### A table of crystals of space group R3m that contain arsenic and their maximum zone-centre phonon frequency without LO shift, estimated Vickers hardness and elastic constant C13

This table collects 11 crystals of space group R3m that contain arsenic together with their maximum zone-centre phonon frequency without LO shift, estimated Vickers hardness and elastic constant C13. The values come from calculations with PBE, run in VASP 6.6.1. The mean atomic mass only depends on which atoms are in the formula, so it is not part of the calculated results.

```
crystal	max. phonon at Γ, no LO shift (cm⁻¹)	estimated Vickers hardness (GPa)	C13 (GPa)	mean atomic mass (u)
Ga5SbAs2P2	342	2	27.54	68
AlIn3Sb3As	287	3	23.20	101
Al3GaSb3As	341	5	25.61	74
Al2SbAs	346	5	28.69	63
Al4Sb2AsP	408	5	30.42	57
InBSbAs	580	6	29.96	81
Al5SbAs3P	419	6	32.45	51
Al4As3P	424	6	35.19	45
Al7As5P2	440	6	35.51	45
Ga5As4P	345	6	28.03	68
Al5AsP4	459	7	40.09	33
```

There is a tendency here: a higher maximum zone-centre phonon frequency without LO shift usually goes along with a higher elastic constant C13. Here is one case that does not fit: the maximum zone-centre phonon frequency without LO shift is 580 cm⁻¹ for InBSbAs and 424 cm⁻¹ for Al4As3P, while the elastic constant C13 is 29.96 GPa for InBSbAs and 35.19 GPa for Al4As3P, so InBSbAs has the lower elastic constant C13 of the two. The maximum zone-centre phonon frequency without LO shift runs from 287 cm⁻¹ for AlIn3Sb3As up to 580 cm⁻¹ for InBSbAs.